This table gives calculated values of the maximum atomic spin moment and gap between filled and empty levels for 8 point defects in crystals that contain aluminium, with every calculation done in the unnamed code at the r2SCAN level. All calculations were done on structures that had previously been relaxed with PBEsol.

```json
[
  {"crystal": "AlInBAs3", "crystal structure": "Imm2", "defect": "Al interstitial, cell of 31 atoms", "max. spin moment of an atom (μB)": 0.053, "gap between filled and empty levels (eV)": 0.285},
  {"crystal": "AlGaCu2O4", "crystal structure": "C2/m", "defect": "Cd-doped, +2.4% biaxial strain in the (10-10) plane, cell of 32 atoms", "max. spin moment of an atom (μB)": 0.106, "gap between filled and empty levels (eV)": 0.000},
  {"crystal": "Al2In3P5", "crystal structure": "Imm2", "defect": "P vacancy (site 1 of 3), cell of 29 atoms", "max. spin moment of an atom (μB)": 0.103, "gap between filled and empty levels (eV)": 0.230},
  {"crystal": "YAlIn2O6", "crystal structure": "R3", "defect": "25% Ce", "max. spin moment of an atom (μB)": 0.833, "gap between filled and empty levels (eV)": 0.000},
  {"crystal": "AlGa2SbP2", "crystal structure": "Imm2", "defect": "Fe-doped, −2.25% biaxial strain in the (001) plane, cell of 30 atoms", "max. spin moment of an atom (μB)": 2.535, "gap between filled and empty levels (eV)": 0.000},
  {"crystal": "TaAlO4", "crystal structure": "C2/m", "defect": "Cl-doped, cell of 36 atoms", "max. spin moment of an atom (μB)": 0.170, "gap between filled and empty levels (eV)": 0.433},
  {"crystal": "ScZnAlO4", "crystal structure": "R3m", "defect": "Zn vacancy, cell of 27 atoms", "max. spin moment of an atom (μB)": 0.447, "gap between filled and empty levels (eV)": 0.202},
  {"crystal": "Na2AlNiF7", "crystal structure": "Imma", "defect": "Li interstitial, cell of 45 atoms", "max. spin moment of an atom (μB)": 1.569, "gap between filled and empty levels (eV)": 0.000}
]
```

There is a tendency in the table for a larger maximum atomic spin moment to go together with a smaller gap between filled and empty levels, even if not every crystal fits it. Cl-doped TaAlO4 does not follow this trend, however: its maximum atomic spin moment is larger than that of the P vacancy in Al2In3P5 (0.170 μB against 0.103 μB), yet its gap between filled and empty levels, 0.433 eV, is larger than the 0.230 eV of the P vacancy in Al2In3P5. Another case that goes against the trend involves the Zn vacancy in ScZnAlO4 and Cd-doped AlGaCu2O4, where the maximum atomic spin moment of the Zn vacancy in ScZnAlO4 (0.447 μB) is larger than that of Cd-doped AlGaCu2O4 (0.106 μB), while the gap between filled and empty levels of the Zn vacancy in ScZnAlO4, at 0.202 eV, is larger than that of Cd-doped AlGaCu2O4, at 0.000 eV.